Crystals of two elements: band gaps

We calculate the band gaps of 8 crystals of two elements with PBE+D3(BJ), running CP2K 2026.2, and collect the results in this table. The crystal structures come from an earlier relaxation with r2SCAN. The mean atomic mass does not come from the calculations. It follows directly from the formula.

| crystal | mean atomic mass (u) | band gap (eV) |
|---|---|---|
| Cd3As2 (P4_2/nmc) | 97.41 | 0.000 |
| BaH2 (P6_3/mmc) | 46.45 | 1.732 |
| SiC (wurtzite) | 20.05 | 2.337 |
| CaH2 (P6_3/mmc) | 14.03 | 0.640 |
| CaH2 (rutile) | 14.03 | 2.928 |
| CaH2 (Pnma) | 14.03 | 3.016 |
| RbC8 (Fddd) | 20.17 | 0.000 |
| SiC (P6_3mc) | 20.05 | 2.096 |

Nearly equal mean atomic masses (20.05 u for SiC (wurtzite), 20.17 u for RbC8) go with clearly different band gaps (2.337 eV and 0.000 eV). In most cases, a crystal whose mean atomic mass is higher has a smaller band gap. SiC (wurtzite) breaks the pattern relative to CaH2 (P6_3/mmc). Its mean atomic mass is higher (20.05 u against 14.03 u), while its band gap is larger (2.337 eV against 0.640 eV).

The band gaps here come from PBE+D3(BJ), which usually gives smaller values than measurements do.